### Band gap, bulk modulus and mean nearest-neighbour distance of crystals of 5 elements

For 12 crystals of 5 elements, the table gives the band gap, bulk modulus and mean nearest-neighbour distance as calculated with PBEsol in the unnamed plane-wave code.

| crystal | band gap (eV) | bulk modulus (GPa) | mean nearest-neighbour distance (Å) |
|---|---|---|---|
| Sn2Pb2TeSe2S (P4/mmm) | 0.0 | 53 | 2.9652 |
| Zr3Mn3Ir3Si2Ge (Imm2) | 0.5 | 227 | 2.6249 |
| Ti2Al2Cu2PtRh (P-4m2) | 0.0 | 179 | 2.6146 |
| AlGa2InSb3As (Cm) | 0.0 | 52 | 2.5815 |
| Mg2ZnHgTe3S (Cm) | 1.0 | 44 | 2.5173 |
| Al2Ga2SbAs2P (P2) | 0.4 | 68 | 2.4440 |
| AlGa3Cd4As4S4 (R3m) | 0.7 | 65 | 2.4061 |
| BaSrHfTiO6 (Pmmm) | 2.4 | 176 | 2.1531 |
| Sc4Al2GaInN8 (P2/m) | 0.8 | 212 | 2.1445 |
| BaSrAgSbO6 (I-4) | 0.9 | 116 | 2.1304 |
| Zn2AlAgS3O (Cm) | 1.0 | 82 | 2.0969 |
| SrCaHfTiO6 (Pmm2) | 2.8 | 133 | 2.0301 |

Crystals with a larger band gap mostly have a smaller mean nearest-neighbour distance. Not all crystals follow this. Mg2ZnHgTe3S has a larger band gap than Sc4Al2GaInN8 (1.0 eV against 0.8 eV) but a larger mean nearest-neighbour distance (2.5173 Å against 2.1445 Å). Averaged over the 3 crystals that contain strontium, the band gap is 2.0 eV. For the others it is 0.5 eV.